### Table of shear modulus, transverse speed of sound and lattice parameter a for crystals of space group P-42m

For 14 crystals of space group P-42m, the shear modulus, transverse speed of sound and lattice parameter a were calculated with PET-MAD-S 1.6 in UPET 0.3.1 and collected in the table below.

| crystal | shear modulus (GPa) | transverse speed of sound (km/s) | a (Å) |
|---|---|---|---|
| MgZn2CdSe2S2 | 23.91 | 2.3 | 5.6891 |
| In4SbAs2P | 23.69 | 2.1 | 6.1708 |
| Tl5CuSe8 | 14.80 | 1.5 | 5.9527 |
| Al2GaBAs4 | 53.35 | 3.5 | 5.4472 |
| ScAl2GaN4 | 89.07 | 4.7 | 4.5147 |
| B4Sb2AsP | 105.53 | 4.4 | 4.9329 |
| Y2TiAlN4 | 52.53 | 3.4 | 4.8496 |
| In4AsP2N | 29.33 | 2.3 | 5.7297 |
| In4SbAsP2 | 25.22 | 2.2 | 6.1025 |
| YAl2GaN4 | 71.06 | 4.0 | 4.6033 |
| AlGaB2As4 | 66.49 | 3.7 | 5.1734 |
| Al4Sb2AsP | 34.26 | 3.0 | 5.8590 |
| MgZn2CdS4 | 24.86 | 2.6 | 5.5509 |
| YTi2AlN4 | 71.95 | 4.1 | 4.6917 |

A larger lattice parameter a tended to go with a lower transverse speed of sound in this table. B4Sb2AsP and YAl2GaN4 did not fit this. The lattice parameter a of B4Sb2AsP was larger (4.9329 Å against 4.6033 Å), but its transverse speed of sound, 4.4 km/s, was higher than the 4.0 km/s of YAl2GaN4. The lattice parameter a ranged from 4.5147 Å for ScAl2GaN4 to 6.1708 Å for In4SbAs2P.